### Crystals that contain oxygen: minimum direct gap, Debye temperature and shear modulus

Calculations with PBEsol in the unnamed plane-wave code gave the minimum direct gap, Debye temperature and shear modulus of the 16 crystals that contain oxygen in this table. Some of these crystals exist only on paper, and calculations like these do not show which can be made.

| crystal | minimum direct gap (eV) | elastic Debye temperature (K) | shear modulus (GPa) |
|---|---|---|---|
| WPbO4 (I4_1/a) | 3.281 | 236.0 | 25.51 |
| K2CrO4 (Cmcm) | 3.127 | 285.4 | 12.99 |
| TiO2 (P3_121) | 3.516 | 299.4 | 13.20 |
| SrSeO3 (P2_1/m) | 3.628 | 319.5 | 26.69 |
| LaTaO4 (P2/c) | 4.152 | 395.2 | 62.73 |
| SnO2 (I4_1/amd) | 1.909 | 401.7 | 50.14 |
| Ga3InO6 (Cm) | 1.804 | 426.8 | 51.69 |
| LuTaO4 (P2_1) | 3.323 | 443.2 | 92.00 |
| Li2CrO4 (Cmcm) | 2.473 | 459.1 | 26.76 |
| ScTaO4 (Pnc2) | 3.606 | 483.0 | 74.50 |
| Ca2ScBiO6 (R-3) | 2.525 | 495.1 | 67.58 |
| ZnAlInO4 (Imma) | 2.133 | 547.7 | 78.36 |
| Cs2TaNbO6 (P4/mmm) | 1.342 | 551.2 | 123.12 |
| SiGeSn2O8 (I-4m2) | 1.653 | 555.8 | 80.37 |
| Mg2ZnCdO4 (P4/mmm) | 2.272 | 564.5 | 79.48 |
| Sc2O3 (R-3) | 4.149 | 680.0 | 84.08 |

Of these, Sc2O3 has the highest Debye temperature (680.0 K) and WPbO4 the lowest Debye temperature (236.0 K). Crystals with a higher shear modulus mostly have a higher Debye temperature. Compare LuTaO4 and ZnAlInO4: LuTaO4 has the higher shear modulus (92.00 GPa, 78.36 GPa), but the lower Debye temperature (443.2 K, 547.7 K). Another exception follows from LaTaO4 and Li2CrO4. Although LaTaO4 has a higher shear modulus (62.73 GPa, against 26.76 GPa for Li2CrO4), its Debye temperature is lower: 395.2 K against 459.1 K. Averaged over the 3 crystals that contain scandium, the Debye temperature is 552.7 K, against 422.0 K for the others.